### Crystals of space group R-3m: volume per atom and net spin moment per atom

The table below holds volume per atom and net spin moment per atom for 7 crystals of space group R-3m. All values were calculated with PBE using VASP.

| crystal | volume per atom (Å³) | net moment per atom (μB) |
|---|---|---|
| Eu2TeO | 24.08 | 3.500 |
| EuPbTe2 | 35.63 | 1.750 |
| Y2Al2Fe15 | 13.30 | 1.456 |
| Mn3Pt5SnSb | 16.69 | 1.283 |
| K4Ni7Ge2 | 20.23 | 0.149 |
| Cr6AgGe4 | 13.76 | 0.000 |
| YMg2Ni9 | 13.27 | 0.000 |

Crystals with a larger volume per atom mostly have a larger net spin moment per atom as well. Counterexample: volume per atom of K4Ni7Ge2 is larger than that of Y2Al2Fe15 (20.23 Å³, 13.30 Å³), yet the net spin moment per atom of K4Ni7Ge2 is smaller (0.149 μB, 1.456 μB). Y2Al2Fe15 and YMg2Ni9: nearly equal volume per atom (13.30 Å³, 13.27 Å³), clearly different net spin moment per atom (1.456 μB, 0.000 μB).